**Crystals of four elements: calculated effective electron mass and volume per atom**

I calculated effective electron mass and volume per atom for 8 crystals of four elements with LDA, using SIESTA 5.4.2. The results are collected in the table below. The mean atomic mass is given by the formula and was not part of the calculations.

| crystal | structure | electron mass (mₑ) | volume per atom (Å³) | mean atomic mass (u) |
|---|---|---|---|---|
| MgCd2HgTe4 | I-4 | 0.1 | 33.22 | 120.0 |
| AlGaSbAs | I2_12_12_1 | 0.1 | 25.36 | 73.3 |
| GaAgSeS | Cc | 0.1 | 22.25 | 72.2 |
| Al4TeSe2S | P3m1 | 0.6 | 24.70 | 53.2 |
| ZnCdRh4O8 | F-43m | 0.8 | 11.22 | 51.2 |
| ScAl2Ag3O6 | C2/m | 0.5 | 11.43 | 43.2 |
| NaSiGeN3 | Cm | 0.4 | 11.23 | 27.6 |
| Mg2CdC3N6 | C2/m | 1.0 | 11.28 | 23.4 |

- The largest value of volume per atom in this set, 33.22 Å³, is that of MgCd2HgTe4. The smallest, 11.22 Å³, is that of ZnCdRh4O8.
- The volume per atom and the mean atomic mass tend to rise together: a larger volume per atom usually comes with a higher mean atomic mass.
- This does not hold for Mg2CdC3N6 and ZnCdRh4O8. Although Mg2CdC3N6 has the larger volume per atom (11.28 Å³ against 11.22 Å³), its mean atomic mass of 23.4 u is lower than that of ZnCdRh4O8, 51.2 u.